Ionisation energy, electron affinity and band gap of films with (100) faces from calculation

In what follows, 8 films with (100) faces are compared by their ionisation energy, electron affinity and band gap, all calculated with optB88-vdW in CP2K 2026.2. Structural relaxation preceded these calculations and was done with r2SCAN.

| crystal | crystal structure | film | ionisation energy (eV) | electron affinity (eV) | band gap (eV) |
|---|---|---|---|---|---|
| Sc5InN6(100) | C2/m | 14.3 Å | 3.75 | 3.458 | 0.3 |
| ZrS2(100) | Pca2_1 | 9.6 Å | 4.59 | 3.361 | 1.2 |
| GaIn4Sb5(100) | I-4m2 | 7.0 Å | 4.73 | 4.548 | 0.2 |
| AlGa2SbAs2(100) | I-4m2 | 4.1 Å | 5.02 | 3.957 | 1.1 |
| Ga5AsP3N(100) | Imm2 | 7.5 Å | 5.15 | 4.694 | 0.5 |
| RhP2(100) | P2_1/c | 15.8 Å | 5.43 | 5.281 | 0.1 |
| HfO2(100) | P4_2/nmc | 3.6 Å | 6.65 | 2.613 | 4.0 |
| HfTiO4(100) | I-4m2 | 5.8 Å | 6.89 | 4.351 | 2.5 |

Of the crystals listed, HfO2(100) has the largest band gap, 4.0 eV, and RhP2(100) the smallest, 0.1 eV. As a rule, the electron affinity tends to be smaller where the band gap is larger. For HfTiO4(100), the band gap of 2.5 eV exceeds the 0.3 eV of Sc5InN6(100), yet its electron affinity is larger, 4.351 eV against 3.458 eV, contrary to the trend.